Below are 15 crystals that contain oxygen. Their shear modulus, minimum optical phonon frequency and Poisson's ratio come from MACE-MPA-0 calculations run in MACE 0.3.16.

```
crystal               shear modulus (GPa)  min. optical phonon at Γ (cm⁻¹)  Poisson's ratio
Li2TaSbO6 (R-3)                      95.7                           −73.91             0.22
RbScSiO4 (P6_3)                      22.9                            55.60             0.25
NaLiSc2Hf4O12 (Pm)                   89.6                            66.04             0.25
TiSiN2O (Cm)                         56.5                           130.78             0.26
Ba4Hf5PbO15 (P4/mmm)                 94.0                           −73.22             0.26
Sr3HfSnO7 (I4mm)                     74.3                            42.05             0.26
Ta2ZnCdO7 (Imma)                     82.6                          −105.92             0.27
BaHf2PbO6 (Pmm2)                     79.1                            28.76             0.28
PaBa2YO6 (Fm-3m)                     59.8                          −140.96             0.28
Si3Se2O4 (C2)                        29.8                            23.01             0.31
Ir3O8 (Cmmm)                         95.3                           −96.52             0.33
HfNbO4 (P-42_1m)                     72.9                            74.76             0.34
ScAlBi2O6 (P-6m2)                    43.7                            47.85             0.35
Sc2O3 (P-3m1)                        43.0                           178.13             0.38
InAgO (P4/mmm)                        6.7                          −153.08             0.46
```

Knowing the shear modulus of a crystal in this set says little about its minimum optical phonon frequency. No crystal here has a minimum optical phonon frequency above that of Sc2O3, which is 178.13 cm⁻¹, and none has one below that of InAgO, which is −153.08 cm⁻¹. A few words on reading the phonon table: any frequency listed as negative is really imaginary, and an imaginary mode shows that the structure is not stable in this form.